### Table of bulk modulus, elastic constant C11 and density for crystals of four elements

This entry gives bulk modulus, elastic constant C11 and density for 10 crystals of four elements. The values come from MACE-MPA-0 calculations in MACE 0.3.16.

| crystal | structure | bulk modulus (GPa) | C11 (GPa) | density (g/cm³) |
|---|---|---|---|---|
| Hf2AlCuO6 | R3 | 167.55 | 293.2 | 7.999 |
| In2AgAuO4 | P-6m2 | 102.30 | 139.0 | 7.979 |
| ScRuBi2O6 | R3 | 96.14 | 178.4 | 8.106 |
| TaW2CN2 | P3m1 | 315.53 | 500.7 | 15.642 |
| Al4NiRhMo2 | R-3m | 176.14 | 268.9 | 6.924 |
| Y3Sc2AlN6 | P3m1 | 186.69 | 345.0 | 5.120 |
| AlGaIn5N7 | R3m | 124.47 | 205.0 | 6.215 |
| LaYTi2O6 | P-3m1 | 146.87 | 180.3 | 5.140 |
| CaMgTi2P4 | P4/mmm | 82.28 | 183.3 | 3.271 |
| HfTi3Nb2N6 | P3m1 | 276.76 | 446.3 | 7.888 |

There is a tendency here. Crystals with a higher elastic constant C11 usually have a higher bulk modulus. Compare CaMgTi2P4 with In2AgAuO4. CaMgTi2P4 has the higher elastic constant C11 (183.3 GPa against 139.0 GPa), but its bulk modulus is lower (82.28 GPa against 102.30 GPa).